Fermi velocity and density of states near the Fermi level in crystals that contain copper

For 13 crystals that contain copper, Fermi velocity and density of states near the Fermi level were calculated with RPBE, using SIESTA. The results are collected below. Before these calculations, the structures were relaxed with PBEsol. Mean atomic masses are taken from the formulas, not from the calculations.

```
crystal,mean Fermi velocity (×10⁵ m/s),DOS within 0.2 eV of the Fermi level (states/eV per atom),mean atomic mass (u)
CuAuSn2 (P-3m1),11.797,0.32,124
Al2CuRh (P4/mmm),7.130,0.30,55
AlCuPt (P3m1),7.083,0.44,95
AlCuRh (P3m1),5.578,0.46,64
CoCuSn2 (P-3m1),5.373,0.64,90
AlNiCu (P3m1),4.816,0.55,50
AlCuRe2 (Pmmm),4.608,0.87,116
CuIrWMo (Pmm2),4.141,0.66,134
AlFe2Cu (Pmmm),3.872,0.50,51
Cu2PtRh (C2/m),3.852,0.95,106
Mn2AlCu (Pmmm),3.323,0.75,50
Ti2AlCu (Pmmm),3.185,0.94,47
CoNiCu (P3m1),3.117,1.04,60
```

The Fermi velocity ranges from 3.117 ×10⁵ m/s for CoNiCu to 11.797 ×10⁵ m/s for CuAuSn2. Density of states near the Fermi level and Fermi velocity mostly change in opposite directions, with higher densities of states near the Fermi level going along with lower Fermi velocities. CoCuSn2 and AlFe2Cu go against this. CoCuSn2 has the higher density of states near the Fermi level (0.64 states/eV per atom against 0.50 states/eV per atom), yet its Fermi velocity, 5.373 ×10⁵ m/s, is higher than that of AlFe2Cu, 3.872 ×10⁵ m/s.